# Crystals of two elements: density of states near the Fermi level and Fermi velocity

We calculated the density of states near the Fermi level and Fermi velocity of 13 crystals of two elements. The method was LDA, and the program was FLEUR MaX-R8.1. Before these calculations, all structures had been relaxed with PBE. The mean atomic mass is derived from the formula of each crystal. It is not an output of the calculations.

```
crystal  structure  DOS within 0.2 eV of the Fermi level (states/eV per atom)  mean atomic mass (u)  mean Fermi velocity (×10⁵ m/s)
ZnGa2       P4/mmm                                                       0.33                    68                            11.4
YBi      rock salt                                                       0.15                   149                             6.9
NiSi      P6_3/mmc                                                       0.51                    43                             6.8
BeTe     rock salt                                                       0.30                    68                             6.6
TaAl          Cmmm                                                       0.36                   104                             5.6
TiC      rock salt                                                       0.15                    30                             5.5
Ca2N          R-3m                                                       0.31                    31                             4.5
TiAs     rock salt                                                       0.80                    61                             4.2
InRh     CsCl type                                                       0.61                   109                             3.9
NiRu          R-3m                                                       1.40                    80                             3.5
YMg      CsCl type                                                       1.29                    57                             2.8
Ni3Pd         Cmmm                                                       1.66                    71                             2.5
Ni2Pd        P-3m1                                                       1.83                    75                             2.4
```

Crystals with a higher Fermi velocity tend to have a lower density of states near the Fermi level. The trend is not strict. The trend does not hold for ZnGa2 and TiC. ZnGa2 has a higher Fermi velocity than TiC (11.4 ×10⁵ m/s and 5.5 ×10⁵ m/s). Its density of states near the Fermi level of 0.33 states/eV per atom is still higher than the 0.15 states/eV per atom of TiC. Splitting the table helps here. The 4 crystals that contain nickel average 1.35 states/eV per atom in density of states near the Fermi level, and the rest average 0.48 states/eV per atom.